The band gaps of 15 crystals of space group C2 are shown below. They were computed with Quantum ESPRESSO at the LDA level. Before the calculations, all structures were relaxed with PBE. The column for mean atomic mass is taken from the formula of each crystal. It is not a calculated result.

```
crystal	band gap (eV)	mean atomic mass (u)
TaNbN2	0.00	75.47
VGaCu4Se8	0.00	71.90
Si2SnCO8	2.79	26.24
GeCO4	3.74	24.77
Si2GeO6	4.40	24.98
Li4NbSbO6	2.41	28.20
SnCO4	2.05	32.45
Pb6Te3Se2S	0.46	151.33
SiCO4	6.06	17.35
MgScHfIn5O12	1.46	50.69
SiGe3O8	3.48	31.16
SiO2	5.55	20.03
Y2TaNbO8	3.61	48.30
LaYNb2O8	3.70	45.13
MgSc6HfO12	3.73	33.23
```

The series SiCO4 6.06 eV, GeCO4 3.74 eV, SnCO4 2.05 eV shows a steady fall in the band gap down the group. Crystals with a higher mean atomic mass mostly have a smaller band gap. LaYNb2O8 and Li4NbSbO6 are an exception. LaYNb2O8 has the higher mean atomic mass (45.13 u against 28.20 u). Yet its band gap is larger, at 3.70 eV against 2.41 eV.